**Data on crystals of two elements: density and volume per atom**

Listed here are 8 crystals of two elements together with their density and volume per atom, which were computed with PW91 using VASP. The mean atomic mass is fixed by the formula of each crystal and is therefore not a calculated quantity.

```
crystal,structure,density (g/cm³),mean atomic mass (u),volume per atom (Å³)
SiC,zinc blende,3.2,20.0,10.50
Mg3Sb2,P-3m1,3.9,63.3,26.62
GaP,zinc blende,4.0,50.3,20.84
GaAs,zinc blende,5.1,72.3,23.72
GaSb,zinc blende,5.3,95.7,30.00
PbSe,rock salt,7.9,143.1,30.01
TaP,I4_1md,11.0,106.0,15.98
Cu3Au,Cu3Au type,11.8,96.9,13.59
```

In general, a higher mean atomic mass goes along with a higher density in this set. The tendency does not hold for every pair. PbSe has the higher mean atomic mass (143.1 u against 96.9 u for Cu3Au), yet its density of 7.9 g/cm³ is lower than that of Cu3Au, at 11.8 g/cm³. With a volume per atom of 30.01 Å³, against 13.59 Å³ for Cu3Au, PbSe ends up less dense even though its atoms are heavier. Density equals mean atomic mass divided by volume per atom, and here the volume wins.